For 12 crystals that contain hafnium, the formation energy, elastic constant C12 and minimum optical phonon frequency were calculated with PBEsol in the unnamed code, and the results are collected below.

```
crystal,structure,formation energy (eV/atom),C12 (GPa),min. optical phonon at Γ (cm⁻¹)
HfV3CN3,P4mm,-1.1025,235,96
Hf4TiN5,I4/mmm,-1.8705,229,87
HfTaC2,P4/mmm,-0.8637,198,163
HfCrCN,P4/mmm,-0.7491,180,148
MgHfAl2O6,R3,-3.1092,163,196
ZrHf2TaN4,P3m1,-1.6993,157,87
ZrHf3N4,P-6m2,-1.8617,149,94
HfMoSi2C4,P3m1,0.0904,116,55
Ba3Hf2SnO9,P4/mmm,-3.0597,83,69
Hf2SiGeSe2,P-4m2,-1.0471,76,92
HfGeSe4,I4_1/a,-0.6313,66,51
BaHfAs2,R-3m,-1.0764,34,84
```

The minimum optical phonon frequency and the elastic constant C12 largely go together: a higher minimum optical phonon frequency usually comes with a higher elastic constant C12. Not every pair fits, however. Compared with HfV3CN3, MgHfAl2O6 has the higher minimum optical phonon frequency, 196 cm⁻¹ against 96 cm⁻¹, and still its elastic constant C12 of 163 GPa is lower than the 235 GPa of HfV3CN3. Of the crystals in the table, MgHfAl2O6 has the highest minimum optical phonon frequency, at 196 cm⁻¹, while HfGeSe4 has the lowest, at 51 cm⁻¹.